Electron affinity, ionisation energy and band gap for films that contain selenium

This table gives the electron affinity, ionisation energy and band gap of 19 films that contain selenium. The values come from HSE06@PBE calculations run in GPAW 26.7.0. The crystal structures had been relaxed with LDA before these calculations.

```
crystal         crystal structure                    film  electron affinity (eV)  ionisation energy (eV)  band gap (eV)
Mg2SeS(11-20)                 R3m                  18.2 Å                    2.95                     6.8          3.898
Zn4SeS3(11-20)               P3m1                   7.6 Å                    3.02                     6.8          3.740
Si5Se2O8(001)                   –  9 Å, Se at the surface                    3.74                     7.2          3.469
ZnCdSe2(11-20)               P3m1                   4.1 Å                    3.20                     6.6          3.369
MgZnSe2(11-20)                R3m                   6.1 Å                    3.11                     6.4          3.320
Cd2SeS(100)                Pmn2_1                   4.2 Å                    3.41                     6.6          3.158
K2Se(111)            antifluorite                  12.9 Å                    1.08                     4.0          2.942
Zn2TeSe(11-20)               P3m1                   6.1 Å                    3.20                     6.1          2.932
ZnCd2SeS2(010)                 Cm                   8.0 Å                    3.70                     6.5          2.788
MgHgSe2(11-20)               P3m1                   8.5 Å                    4.01                     6.3          2.325
LiBSe2(11-20)                P3m1                   7.0 Å                    3.00                     5.3          2.297
YAgSe2(11-20)                P3m1                   6.2 Å                    3.37                     5.6          2.195
PbSe(110)               rock salt                   4.4 Å                    3.04                     5.1          2.088
Ag6SeO2(111)                    –  8 Å, Se at the surface                    4.14                     6.1          1.952
Pb2SeS(010)                  C2/m                   8.4 Å                    3.30                     5.0          1.680
K2Se3(110)                 Cmc2_1                  17.9 Å                    3.26                     4.8          1.551
GaTlSe2(100)               I4/mcm                  11.7 Å                    4.81                     5.9          1.044
PdPtSe2S2(010)             P2_1/c                   5.6 Å                    5.01                     5.6          0.597
LiSbSe2(010)                   Cm                  11.2 Å                    4.31                     4.8          0.448
```

Among these crystals, the band gap is largest for Mg2SeS(11-20) (3.898 eV). It is smallest for LiSbSe2(010) (0.448 eV). The ionisation energy mostly rises with the band gap. Crystals with a larger band gap usually show a higher ionisation energy. K2Se(111) and GaTlSe2(100) form an exception. The band gap of K2Se(111) is 2.942 eV, against 1.044 eV for GaTlSe2(100). The ionisation energy of K2Se(111) is 4.0 eV, which is lower than the 5.9 eV of GaTlSe2(100). The band gap is almost equal for K2Se(111) (2.942 eV) and Zn2TeSe(11-20) (2.932 eV). The ionisation energy is 4.0 eV for K2Se(111) and 6.1 eV for Zn2TeSe(11-20).